**Formation energy, bulk modulus and Young's modulus of crystals of space group Pm-3m that contain sulfur**

For 13 crystals of space group Pm-3m that contain sulfur, I calculated formation energy, bulk modulus and Young's modulus with PBE in VASP 6.6.1, and the table collects them.

```
crystal,formation energy (eV/atom),bulk modulus (GPa),Young's modulus (GPa)
Lu4SeS3,-1.77,99,99.0
Y4PS3,-1.97,93,137.9
Yb4S3O,-2.32,70,120.9
Mg4Se3S,-1.27,64,107.2
Cd4Se3S,-0.47,64,76.2
BaCd3S4,-0.70,54,58.9
Ge4Te3S,-0.04,51,98.6
Pb4TeS3,-0.44,47,68.9
Sr4SeS3,-2.12,47,76.0
Ca3SiS,-0.81,41,68.2
Pb4Te3S,-0.39,41,61.8
BaCa3S,-0.63,23,22.6
Na3SI,-1.15,19,28.3
```

Mostly, the crystals with a higher bulk modulus also show a higher Young's modulus. An exception shows up with BaCd3S4, whose bulk modulus of 54 GPa is higher than that of Pb4TeS3 (47 GPa). Its Young's modulus, 58.9 GPa, is nonetheless lower than the 68.9 GPa of Pb4TeS3. For BaCa3S the Young's modulus is 22.6 GPa, the lowest in the set, whereas Y4PS3 reaches 137.9 GPa, the highest.